The formation energy, density and volume per atom of crystals of space group Fd-3m

The following table holds results for 6 crystals of space group Fd-3m, namely their formation energy, density and volume per atom. These were computed with PBE in ABINIT 10.8.3. The mean atomic mass in the table is not a result of the calculations. It follows directly from the chemical formula.

| crystal | formation energy (eV/atom) | mean atomic mass (u) | density (g/cm³) | volume per atom (Å³) |
|---|---|---|---|---|
| CsAlO2 | -2.485 | 48 | 4.62 | 17.252 |
| Si3N4 | -0.955 | 20 | 3.94 | 8.436 |
| SnO2 | -1.136 | 50 | 2.81 | 29.701 |
| CsAlS2 | -1.093 | 56 | 2.79 | 33.281 |
| GeO2 | -1.480 | 35 | 2.71 | 21.342 |
| SiO2 | -2.759 | 20 | 1.93 | 17.267 |

The volume per atom mostly follows the mean atomic mass, so that a higher mean atomic mass tends to come with a larger volume per atom. GeO2 and CsAlO2 are one counterexample. The mean atomic mass of CsAlO2 (48 u) is higher than that of GeO2 (35 u), but the volume per atom of CsAlO2 (17.252 Å³) is smaller than that of GeO2 (21.342 Å³). The volume per atom increases at each step of the series SiO2 17.267 Å³, GeO2 21.342 Å³, SnO2 29.701 Å³. In this series, one element moves down a group while the rest stay the same. At 33.281 Å³, the volume per atom of CsAlS2 is the largest in this set, while Si3N4 has the smallest volume per atom, 8.436 Å³.

Because volumes from PBE are usually slightly larger than measured, the resulting densities tend to be slightly too low.